### Crystals of space group R3m that contain phosphorus: band gap and mean nearest-neighbour distance

The band gap and mean nearest-neighbour distance given here for 10 crystals of space group R3m that contain phosphorus are calculated values, obtained with LDA in SIESTA.

```json
[
  {"crystal": "Ga4InSbP4", "band gap (eV)": 0.000, "mean nearest-neighbour distance (Å)": 2.3903},
  {"crystal": "AlIn4As3P2", "band gap (eV)": 0.269, "mean nearest-neighbour distance (Å)": 2.5187},
  {"crystal": "NbVPC", "band gap (eV)": 0.000, "mean nearest-neighbour distance (Å)": 2.1891},
  {"crystal": "B5SbAs2P2", "band gap (eV)": 0.477, "mean nearest-neighbour distance (Å)": 2.0159},
  {"crystal": "AlGa4AsP4", "band gap (eV)": 1.253, "mean nearest-neighbour distance (Å)": 2.3554},
  {"crystal": "Al5SbAs2P2", "band gap (eV)": 0.283, "mean nearest-neighbour distance (Å)": 2.4205},
  {"crystal": "InTlPN", "band gap (eV)": 0.000, "mean nearest-neighbour distance (Å)": 2.3206},
  {"crystal": "AlIn6As3P4", "band gap (eV)": 0.229, "mean nearest-neighbour distance (Å)": 2.5219},
  {"crystal": "Ga5SbAs2P2", "band gap (eV)": 0.000, "mean nearest-neighbour distance (Å)": 2.4087},
  {"crystal": "In5SbAs2P2", "band gap (eV)": 0.000, "mean nearest-neighbour distance (Å)": 2.5931}
]
```

The 4 crystals that contain aluminium have a mean band gap of 0.508 eV, against 0.080 eV for the remaining ones. In the present data, the band gap and the mean nearest-neighbour distance are not related in any evident way.